Effective electron mass, band gap and effective hole mass for a set of crystals of three elements

For 9 crystals of three elements, the table gives the effective electron mass, band gap and effective hole mass as obtained from PBE calculations carried out with GPAW 26.7.0. The geometries entering these calculations come from an earlier relaxation with PBE+D3(BJ). The column with the mean atomic mass is taken from the formula of each crystal rather than computed.

| crystal | structure | mean atomic mass (u) | electron mass (mₑ) | band gap (eV) | hole mass (mₑ) |
|---|---|---|---|---|---|
| W4Te3Se5 | P3m1 | 126.08 | 0.545 | 0.5 | 1.15 |
| W4Se7S | P3m1 | 110.02 | 0.502 | 0.7 | 0.97 |
| W4SeS7 | P3m1 | 86.56 | 0.540 | 0.7 | 0.80 |
| Sn4Se5S3 | Cm | 80.49 | 0.406 | 0.7 | 0.77 |
| Sn3SeS5 | R3 | 66.16 | 0.369 | 1.0 | 0.75 |
| ZrPtS4 | P2/m | 69.09 | 0.446 | 0.5 | 0.56 |
| PtSnS4 | P2/m | 73.67 | 0.479 | 0.7 | 0.50 |
| Hf2Se3S | P-3m1 | 104.33 | 0.387 | 0.3 | 0.29 |
| In4Se3S | P3m1 | 91.03 | 0.087 | 0.4 | 0.15 |

Of the crystals listed, W4Te3Se5 has the largest effective electron mass, 0.545 mₑ, and In4Se3S the smallest, 0.087 mₑ. Crystals with a larger effective electron mass tend to have a larger effective hole mass as well, although the trend is not without exceptions. PtSnS4 and Sn4Se5S3 go against this trend. PtSnS4 has the larger effective electron mass of the two (0.479 mₑ against 0.406 mₑ), yet its effective hole mass, 0.50 mₑ, is smaller than that of Sn4Se5S3, 0.77 mₑ.